# Calculated work function and density of states near the Fermi level of films that contain bismuth

For each of 10 films that contain bismuth, the table records the work function and density of states near the Fermi level as calculated with PBEsol in GPAW. Before these calculations, the structures were relaxed with PBE.

| crystal | crystal structure | film | work function (eV) | DOS within 0.2 eV of the Fermi level (states/eV per atom) |
|---|---|---|---|---|
| Ba4Al2BiSb(010) | – | 10 Å, Bi at the surface | 2.90 | 0.910 |
| PbBi(110) | P4/mmm | 5.0 Å | 3.50 | 0.471 |
| PbBi2Sb(11-20) | – | 9 Å, Pb at the surface | 3.76 | 0.611 |
| MgZr2TiBi2(100) | Immm | 8.3 Å | 3.90 | 0.931 |
| InBi(100) | P4/nmm | 9.9 Å | 3.98 | 0.396 |
| In2Ni3Bi2(110) | C2/m | 7.9 Å | 4.23 | 0.601 |
| MnBi(10-10) | – | 11 Å, Bi at the surface | 4.31 | 0.517 |
| In5Bi3Sb2(100) | – | 12 Å, Sb at the surface | 4.33 | 0.437 |
| Ga3In3Bi4As2(001) | – | 15 Å, As at the surface | 5.06 | 0.381 |
| Ga3In3Bi4P2(001) | – | 15 Å, P at the surface | 5.24 | 0.418 |

- No crystal in the table exceeds the density of states near the Fermi level of MgZr2TiBi2(100), which is 0.931 states/eV per atom, and none falls below that of Ga3In3Bi4As2(001), which is 0.381 states/eV per atom.
- There is a general tendency for the density of states near the Fermi level to be lower in crystals with a larger work function.
- Compared with PbBi(110), MgZr2TiBi2(100) has the larger work function (3.90 eV against 3.50 eV) and yet the higher density of states near the Fermi level (0.931 states/eV per atom against 0.471 states/eV per atom).
- Crystals that contain indium, 5 in number, show a mean density of states near the Fermi level of 0.447 states/eV per atom, compared with 0.688 states/eV per atom for the rest.